For 9 point defects in crystals that contain oxygen, the following table gives the maximum shift of a host atom and outward shift of the neighbours. All values were calculated with r2SCAN+rVV10, using VASP 6.6.1.

| crystal | crystal structure | defect | max. shift of a host atom (Å) | mean outward shift of neighbours (Å) |
|---|---|---|---|---|
| MgZn3O4 | P3m1 | Zn vacancy (site 6 of 6), cell of 47 atoms | 0.285 | 0.254 |
| CdH2O2 | P-3m1 | Cd vacancy, cell of 29 atoms | 0.588 | 0.222 |
| SnO | P4/nmm | Sn vacancy, cell of 31 atoms | 0.201 | 0.201 |
| GeO | P4/nmm | Ge vacancy, cell of 31 atoms | 0.167 | 0.166 |
| MgO | rock salt | Mg vacancy, cell of 31 atoms | 0.091 | 0.091 |
| NiH2O2 | P-3m1 | H vacancy, cell of 44 atoms | 0.448 | 0.048 |
| Hf2SiSnO8 | I-4m2 | Sn-on-Hf antisite (8-fold site), cell of 24 atoms | 0.050 | 0.006 |
| GeSnO2 | P4/nmm | O vacancy (next to 4 Ge), cell of 31 atoms | 0.077 | 0.004 |
| CrClO | Pmmn | O vacancy, cell of 23 atoms | 0.060 | −0.008 |

Crystals with a larger outward shift of the neighbours mostly have a larger maximum shift of a host atom as well. An exception is the Sn vacancy in SnO: its outward shift of the neighbours is larger than that of the H vacancy in NiH2O2 (0.201 Å against 0.048 Å), yet its maximum shift of a host atom is smaller (0.201 Å against 0.448 Å). Looking down the column for maximum shift of a host atom, we find the largest value for the Cd vacancy in CdH2O2 (0.588 Å) and the smallest for the Sn-on-Hf antisite in Hf2SiSnO8 (0.050 Å).